Computed gap between filled and empty levels and maximum atomic spin moment of selected point defects in crystals that contain sulfur

The gap between filled and empty levels and maximum atomic spin moment of 7 point defects in crystals that contain sulfur were obtained from optB88-vdW calculations performed with SIESTA and are collected in the table. Prior to these calculations, the structures were relaxed with PBE.

```
crystal  crystal structure                                           defect  gap between filled and empty levels (eV)  max. spin moment of an atom (μB)
CdS                  I-4m2  6.25% Mn, +2% biaxial strain in the (001) plane                                      0.68                              4.49
LiAl5S8              F-43m       Al vacancy (6-fold site), cell of 27 atoms                                      0.29                              0.43
BaSeS                   Cc                       As-doped, cell of 24 atoms                                      0.19                              0.48
Cr2CdS4             spinel                       Au-doped, cell of 28 atoms                                      0.00                              3.02
Sn2SeS3               R-3m                       As-doped, cell of 24 atoms                                      0.00                              0.39
MnS                   R-3m                       Fe-doped, cell of 28 atoms                                      0.00                              4.26
KCrS2                 R-3m                      S vacancy, cell of 27 atoms                                      0.00                              3.35
```

No clear relation between the gap between filled and empty levels and the maximum atomic spin moment is apparent in this table. The extremes of the maximum atomic spin moment are given by CdS with 6.25% Mn with 4.49 μB at the upper end and by As-doped Sn2SeS3 with 0.39 μB at the lower end.